Band gap, ionisation energy and electron affinity across films with (11-20) faces

Here are 8 films with (11-20) faces with their band gap, ionisation energy and electron affinity. These values come from rSCAN calculations run in GPAW. Before these calculations, the structures had been relaxed with a different method, PBEsol.

| crystal | crystal structure | film | band gap (eV) | ionisation energy (eV) | electron affinity (eV) |
|---|---|---|---|---|---|
| VInC2(11-20) | R3m | 10.2 Å | 0.4 | 4.3 | 3.9 |
| InN(11-20) | wurtzite | 5.3 Å | 0.6 | 5.5 | 4.9 |
| CuH(11-20) | wurtzite | 4.2 Å | 1.0 | 4.8 | 3.8 |
| Ge(11-20) | P6_3/mmc | 10.0 Å, H-capped | 1.3 | 4.7 | 3.4 |
| CdSnAs2(11-20) | R-3m | 4.0 Å | 1.4 | 5.3 | 4.0 |
| CuCl(11-20) | wurtzite | 9.3 Å | 1.7 | 5.4 | 3.8 |
| GaP(11-20) | wurtzite | 9.6 Å | 1.9 | 5.8 | 3.9 |
| CsNbF6(11-20) | R-3 | 8.0 Å | 6.2 | 10.1 | 4.0 |

If you sort by band gap, CsNbF6(11-20) comes out on top with 6.2 eV and VInC2(11-20) at the bottom with 0.4 eV. As a rough rule, crystals with a larger band gap here also tend to have a higher ionisation energy, though not in every case. Ge(11-20) and InN(11-20) go against the trend. The band gap is larger for Ge(11-20) (1.3 eV versus 0.6 eV), but the ionisation energy of Ge(11-20) (4.7 eV) is lower than that of InN(11-20) (5.5 eV).